This table covers 6 crystals of space group P2/m that contain molybdenum. Their lattice parameter c and mean nearest-neighbour distance come from SCAN calculations run in VASP.

```
crystal      c (Å)  mean nearest-neighbour distance (Å)
WMo3         5.215                                 2.72
AlAgPt2Mo12  7.037                                 2.53
HfMo3N4      5.716                                 2.18
ZrMo3N4      5.742                                 2.18
NbMo3N4      5.719                                 2.17
TiMo3N4      5.617                                 2.15
```

Sorting by the lattice parameter c leaves the mean nearest-neighbour distance without a clear pattern. The lattice parameter c ranges from 5.215 Å for WMo3 to 7.037 Å for AlAgPt2Mo12.